Below are minimum direct gap and ionisation energy of 8 single layers that contain sulfur. We calculated them with GPAW at the HSE06@PBE level. Structure relaxation was done separately, with PBE+D3(BJ).

| crystal | minimum direct gap (eV) | ionisation energy (eV) |
|---|---|---|
| LaBiS2O | 1.280 | 5.41 |
| Hf3Se5S | 1.597 | 6.02 |
| Hf4PtSe2S8 | 1.780 | 6.32 |
| SiSn3S8 | 2.051 | 7.15 |
| SnS2 | 2.668 | 7.32 |
| GeS2 | 2.780 | 6.31 |
| HgSO4 | 4.249 | 8.68 |
| SiS2 | 4.583 | 7.20 |

The minimum direct gap tends to follow the ionisation energy. Higher values of one mostly come with higher values of the other. SiSn3S8 and GeS2 go against this tendency. SiSn3S8 has the higher ionisation energy (7.15 eV against 6.31 eV), but its minimum direct gap is smaller (2.051 eV against 2.780 eV). Compare SiSn3S8 and SiS2. The ionisation energy is almost equal (7.15 eV and 7.20 eV). The minimum direct gap is clearly different (2.051 eV and 4.583 eV).